## Results for crystals of space group R3m that contain bromine: density and lattice parameter a

We calculated density and lattice parameter a for 8 crystals of space group R3m that contain bromine. The method was LDA and the program was GPAW. The results are collected in the table below.

| crystal | density (g/cm³) | a (Å) |
|---|---|---|
| Mg2PBr | 2.6 | 4.214 |
| LiAlPBr | 2.6 | 4.122 |
| Mg2AsBr | 3.1 | 4.331 |
| Mg2SbBr | 3.4 | 4.641 |
| Mg2BiBr | 4.4 | 4.744 |
| Zn2AsBr | 5.1 | 4.045 |
| Cd2AsBr | 5.5 | 4.373 |
| Cu2AsBr | 6.1 | 3.528 |

Of all the crystals here, Mg2BiBr has the largest lattice parameter a, with 4.744 Å. The smallest lattice parameter a is found for Cu2AsBr, with 3.528 Å. The lattice parameter a does not follow the density in any obvious way. Neither one rises or falls with the other across the table. Consider the series Mg2PBr 4.214 Å, Mg2AsBr 4.331 Å, Mg2SbBr 4.641 Å, Mg2BiBr 4.744 Å. Only one element changes, moving down a group, and the lattice parameter a increases every time.

LDA usually gives volumes slightly smaller than measured ones. The densities are therefore slightly too high.